### Crystals of space group Cm and their calculated transverse speed of sound, formation energy and bulk modulus

In this exercise we examine 19 crystals of space group Cm. The table reports their transverse speed of sound, formation energy and bulk modulus, each calculated with PET-MAD-S 1.6 as implemented in UPET.

| crystal | transverse speed of sound (km/s) | formation energy (eV/atom) | bulk modulus (GPa) |
|---|---|---|---|
| GaIn4BAs3P3 | 2.68 | -0.26 | 68.89 |
| AlGaInSb3 | 2.23 | -0.24 | 46.52 |
| Y2ScAlGaN5 | 3.36 | -1.43 | 171.73 |
| Al8As5P3 | 3.62 | -0.65 | 71.61 |
| Ga5In2As7 | 2.58 | -0.41 | 59.65 |
| NbV3N5 | 4.43 | -1.17 | 159.76 |
| Y5GaN6 | 3.18 | -1.59 | 121.68 |
| TiRuCN | 3.81 | -0.51 | 222.77 |
| Al6GaAs6P | 3.30 | -0.61 | 68.78 |
| Ga2In4Sb3As3 | 2.15 | -0.27 | 49.47 |
| TaSi4Ge4C | 2.70 | 0.31 | 87.88 |
| TaW3C2N2 | 3.45 | -0.49 | 297.87 |
| Mg10Al3Tl | 2.87 | -0.01 | 45.92 |
| Al5SbAs3P | 3.27 | -0.54 | 65.25 |
| TaNb4N5 | 4.63 | -1.37 | 265.19 |
| In6PN5 | 2.69 | -0.08 | 119.23 |
| Zr5HfCN5 | 4.18 | -1.86 | 209.32 |
| AlGaIn4Sb6 | 2.07 | -0.23 | 44.57 |
| VWN | 2.84 | -0.63 | 287.47 |

The formation energy ranges from -1.86 eV/atom for Zr5HfCN5 to 0.31 eV/atom for TaSi4Ge4C. On the whole, crystals with a higher formation energy have a lower transverse speed of sound. Consider, as a counterexample, TiRuCN and Y5GaN6. The formation energy is -0.51 eV/atom for TiRuCN and -1.59 eV/atom for Y5GaN6, whereas the transverse speed of sound is 3.81 km/s and 3.18 km/s, so the transverse speed of sound of TiRuCN is higher despite its higher formation energy. The tendency also fails for TaSi4Ge4C compared with Ga2In4Sb3As3. The formation energy of TaSi4Ge4C is higher, 0.31 eV/atom as opposed to -0.27 eV/atom, yet TaSi4Ge4C has the higher transverse speed of sound, 2.70 km/s as against 2.15 km/s. Grouping the table, we obtain a mean formation energy of -1.01 eV/atom for the 9 crystals that contain nitrogen and of -0.29 eV/atom for all others.